# Calculated minimum direct gap, ionisation energy and electron affinity of films that contain silicon

All minimum direct gap, ionisation energy and electron affinity values for the 16 films that contain silicon below were calculated in SIESTA at the WC level. The calculations start from structures that had already been relaxed with PBE.

| crystal | crystal structure | film | minimum direct gap (eV) | ionisation energy (eV) | electron affinity (eV) |
|---|---|---|---|---|---|
| BaAl2Si2(010) | Pnma | 8.5 Å | 0.50 | 3.4 | 3.0 |
| HfSiC2(11-20) | R3m | 9.9 Å | 0.90 | 3.5 | 2.7 |
| K2SiPbTe4(010) | C2/m | 8.4 Å | 1.37 | 4.3 | 3.0 |
| Mg2SiSnN4(100) | I-4 | 4.7 Å | 0.87 | 4.3 | 3.6 |
| SiGe5(010) | Imm2 | 12.1 Å, H-capped | 1.09 | 4.3 | 3.6 |
| TiSiC2(11-20) | P3m1 | 6.4 Å | 0.87 | 4.4 | 3.5 |
| Si2Sn(010) | Imm2 | 18.6 Å, H-capped | 0.47 | 4.4 | 3.9 |
| Si5Ge(11-20) | P3m1 | 5.9 Å, H-capped | 1.44 | 4.8 | 3.3 |
| SiGeSn2(110) | Imm2 | 8.3 Å, H-capped | 1.11 | 4.8 | 3.7 |
| SiGe3Sn2(11-20) | P3m1 | 4.2 Å, H-capped | 2.03 | 4.9 | 3.2 |
| SiGe(110) | zinc blende | 4.0 Å, H-capped | 2.20 | 5.0 | 2.8 |
| SiC(10-10) | P6_3mc | 5.4 Å, H-capped | 3.11 | 5.1 | 2.0 |
| Si3N4(0001) | P6_3/m | 7.3 Å | 1.77 | 5.7 | 4.0 |
| SiSe2(110) | I-42d | 8.5 Å | 1.90 | 6.1 | 4.2 |
| LaNbSi2O8(100) | I-4m2 | 10.4 Å | 2.39 | 6.9 | 4.6 |
| SiGeO4(100) | Cmmm | 12.3 Å | 2.39 | 8.0 | 5.6 |

- There is a general tendency for the minimum direct gap to be larger in crystals whose ionisation energy is higher.
- This is not without exceptions. Si2Sn(010), whose ionisation energy of 4.4 eV is higher than that of HfSiC2(11-20) (3.5 eV), has a minimum direct gap of 0.47 eV, which is smaller than the 0.90 eV of HfSiC2(11-20).
- Another case of this kind is found in TiSiC2(11-20) and K2SiPbTe4(010). At 4.4 eV, the ionisation energy of TiSiC2(11-20) is higher than the 4.3 eV of K2SiPbTe4(010), but the minimum direct gap of TiSiC2(11-20), 0.87 eV, is smaller than the 1.37 eV of K2SiPbTe4(010).
- At one end of the range stands SiC(10-10), whose minimum direct gap of 3.11 eV is the largest in the table, and at the other end Si2Sn(010), with 0.47 eV.